## Calculated surface energy, work function and density of states near the Fermi level for films with (110) faces that contain gold

I calculated the surface energy, work function and density of states near the Fermi level of 9 films with (110) faces that contain gold with PBE, using SIESTA, and the table lists the results.

| crystal | crystal structure | film | surface energy (J/m²) | work function (eV) | DOS within 0.2 eV of the Fermi level (states/eV per atom) |
|---|---|---|---|---|---|
| NiAu(110) | P4/mmm | 4.2 Å | 1.60 | 4.9 | 1.693 |
| CrAu4(110) | I4/m | 4.6 Å | 1.29 | 4.9 | 0.463 |
| Ni2AuSn(110) | Heusler | 6.6 Å | 1.25 | 4.6 | 0.801 |
| Zn2CoAu(110) | P4/mmm | 6.6 Å | 1.53 | 4.4 | 0.955 |
| InAuSn(110) | C2/m | 10.7 Å | 0.63 | 4.0 | 0.462 |
| In2Au(110) | antifluorite | 9.5 Å | 0.57 | 4.0 | 0.399 |
| ZrMnInAu(110) | P4mm | 7.4 Å | 1.11 | 3.9 | 0.861 |
| LaAu2Sn(110) | Heusler | 7.7 Å | 0.90 | 3.6 | 0.495 |
| La2ZnAu(110) | P4/mmm | 8.0 Å | 0.99 | 2.3 | 1.116 |

I find the highest surface energy for NiAu(110) and the lowest for In2Au(110), at 1.60 J/m² and 0.57 J/m² respectively. A higher density of states near the Fermi level mostly goes with a higher surface energy in this table. Compare La2ZnAu(110) and CrAu4(110). Although the density of states near the Fermi level of La2ZnAu(110) (1.116 states/eV per atom) is higher than that of CrAu4(110) (0.463 states/eV per atom), the surface energy of La2ZnAu(110) (0.99 J/m²) is lower than that of CrAu4(110) (1.29 J/m²). Among the crystals that contain indium, 3 in all, the surface energy averages 0.77 J/m². The remaining crystals average 1.26 J/m². CrAu4(110) and InAuSn(110) have nearly the same density of states near the Fermi level, 0.463 states/eV per atom and 0.462 states/eV per atom, but clearly different surface energies: 1.29 J/m² and 0.63 J/m².